Here we turn to 13 crystals that contain magnesium. Their minimum direct gaps, as listed in the table, come from calculations with r2SCAN performed in GPAW 26.7.0. The mean atomic mass is not a calculated result. It follows directly from the chemical formula.

```
crystal              mean atomic mass (u)  minimum direct gap (eV)
MgCd2Te2Se (P3m1)                   97.22                     1.38
MgTe2 (Pa-3)                        93.17                     1.39
Ca2Mg4Bi3Sb (P3m1)                  92.61                     1.45
Ca2Mg4Bi3As (P3m1)                  87.92                     1.07
Ca2Mg4Bi3P (P3m1)                   83.53                     1.07
MgCd3O4 (Pmmm)                      53.19                     0.53
Mg3Zn2Se2S3 (Cm)                    45.78                     2.96
CaMg2CdS4 (Cm)                      41.17                     3.10
Mg2SeS (Cm)                         39.91                     3.61
MgZn3O4 (Cc)                        35.56                     1.85
Mg5ZnS6 (C2/m)                      31.61                     2.78
Mg3Sc2Al3InO12 (Cm)                 26.22                     4.48
MgAl2C2 (P-3m1)                     20.46                     3.44
```

At the upper end of the minimum direct gap values stands Mg3Sc2Al3InO12 with 4.48 eV. The lower end is held by MgCd3O4, with 0.53 eV. Where the minimum direct gap is larger, the mean atomic mass is usually lower.

Counter to this trend, the minimum direct gap of MgTe2 (1.39 eV) is larger than that of MgCd3O4 (0.53 eV), and yet the mean atomic mass of MgTe2 (93.17 u) is higher than that of MgCd3O4 (53.19 u). Of the crystals listed, 3 contain bismuth. Their mean minimum direct gap is 1.20 eV, against 2.55 eV for the remainder. Whether every crystal listed here can actually be made is not something such calculations reveal, and some are known only on paper.